For 13 crystals that contain vanadium, the table gives density of states near the Fermi level, net spin moment per atom and degree of spin polarisation near the Fermi level. The values come from PBE+D3(BJ) calculations that I run in GPAW 26.7.0. No calculation goes into the mean atomic mass. The formula fixes it.

| crystal | structure | DOS within 0.2 eV of the Fermi level (states/eV per atom) | mean atomic mass (u) | net moment per atom (μB) | degree of spin polarisation (%) |
|---|---|---|---|---|---|
| VBrO | Pmmn | 0.8 | 48.9 | 0.67 | 100 |
| VReTeSe3 | P3m1 | 0.7 | 100.3 | 0.17 | 16 |
| VSbSe4 | P3m1 | 0.6 | 81.4 | 0.18 | 42 |
| TiVSe2S2 | P2/m | 0.6 | 53.5 | 0.10 | 28 |
| V2TeSe2S | P3m1 | 0.5 | 69.9 | 0.29 | 46 |
| HfVPtTe6 | P3m1 | 0.5 | 132.2 | 0.17 | 52 |
| VSn2Se4S2 | Cm | 0.5 | 74.3 | 0.13 | 62 |
| Ti2VTe3Se3 | P3m1 | 0.5 | 85.2 | 0.11 | 17 |
| ZrHfVTe6 | P3m1 | 0.5 | 120.7 | 0.14 | 42 |
| ZrVSe2S2 | Pm | 0.5 | 60.7 | 0.18 | 74 |
| HfVSe2S2 | P-3m1 | 0.4 | 75.2 | 0.19 | 69 |
| VAlAs2I2 | Cm | 0.3 | 80.3 | 0.15 | 18 |
| VInSe2S2 | Cm | 0.3 | 64.6 | 0.33 | 85 |

The net spin moment per atom ranges from 0.10 μB for TiVSe2S2 up to 0.67 μB for VBrO. I see a tendency for the degree of spin polarisation near the Fermi level to be higher in crystals whose net spin moment per atom is larger. VReTeSe3 and VSn2Se4S2 go against this: VReTeSe3 has the larger net spin moment per atom (0.17 μB against 0.13 μB), yet its degree of spin polarisation near the Fermi level is lower, 16 % against 62 %. Another exception comes from V2TeSe2S and ZrVSe2S2. The net spin moment per atom of V2TeSe2S is larger, at 0.29 μB compared with 0.18 μB for ZrVSe2S2, but V2TeSe2S still shows a degree of spin polarisation near the Fermi level of 46 %, which is lower than the 74 % of ZrVSe2S2.

This kind of calculation leaves open whether each of these crystals can be made, and a few of them exist only on paper.